# Crystals that contain arsenic, mean nearest-neighbour distance and density

The mean nearest-neighbour distance and density in this table come from PBEsol calculations in VASP and cover 15 crystals that contain arsenic.

| crystal | structure | mean nearest-neighbour distance (Å) | density (g/cm³) |
|---|---|---|---|
| Zn3Pd3As2 | Pmm2 | 2.61 | 9.22 |
| ZrRuAs | P-62m | 2.59 | 9.19 |
| ScPb2AsO6 | P4/mmm | 2.07 | 8.41 |
| Hf3As2S3 | P-62m | 2.56 | 8.22 |
| Hg2GeSnAs3P | P1 | 2.46 | 6.81 |
| Sn4As3 | R-3m | 2.80 | 6.73 |
| LaCoAs3 | C2/m | 2.42 | 6.02 |
| Ga3As2N5 | I-4m2 | 2.00 | 5.52 |
| Ga3InAs4 | Pmm2 | 2.47 | 5.40 |
| AlGa2In2BAs6 | Cm | 2.36 | 5.23 |
| Al2In5As6P | Imm2 | 2.56 | 5.02 |
| AlGaIn2As3P | Pm | 2.45 | 4.89 |
| Al3BiAs2 | I-4m2 | 2.52 | 4.75 |
| Al4GaSb3As2 | Cm | 2.55 | 4.34 |
| K4BiAsCl12 | R-3m | 2.66 | 2.87 |

Knowing the mean nearest-neighbour distance of a crystal here tells you little about its density. The mean nearest-neighbour distance hardly separates ZrRuAs (2.59 Å) from Al2In5As6P (2.56 Å). The density does: 9.19 g/cm³ against 5.02 g/cm³.

Not every crystal here is known to be makeable. Calculations like these don't answer that question, and some of the crystals exist only on paper.